# A table of crystals of space group P-6m2 that contain oxygen with their net spin moment per atom, density and lattice parameter c

Below are 6 crystals of space group P-6m2 that contain oxygen. Their net spin moment per atom, density and lattice parameter c come from LDA calculations carried out in VASP 6.6.1.

| crystal | net moment per atom (μB) | density (g/cm³) | c (Å) |
|---|---|---|---|
| TiIn2FeO6 | 0.230 | 6.35 | 11.93 |
| TiCrIn2O6 | 0.298 | 6.19 | 12.02 |
| TiMnIn2O6 | 0.347 | 6.26 | 11.92 |
| NbVO4 | 0.013 | 5.27 | 9.33 |
| In2CuGeO6 | 0.104 | 6.74 | 11.39 |
| TiIn2CoO6 | 0.089 | 6.45 | 11.76 |

A larger net spin moment per atom tends to go with a larger lattice parameter c in this table. For TiMnIn2O6 and TiIn2FeO6, the net spin moment per atom is 0.347 μB and 0.230 μB, and the lattice parameter c is 11.92 Å and 11.93 Å. Here the crystal with the larger net spin moment per atom has the smaller lattice parameter c, against the tendency. TiMnIn2O6 has the largest net spin moment per atom in the table, 0.347 μB, and NbVO4 the smallest, 0.013 μB.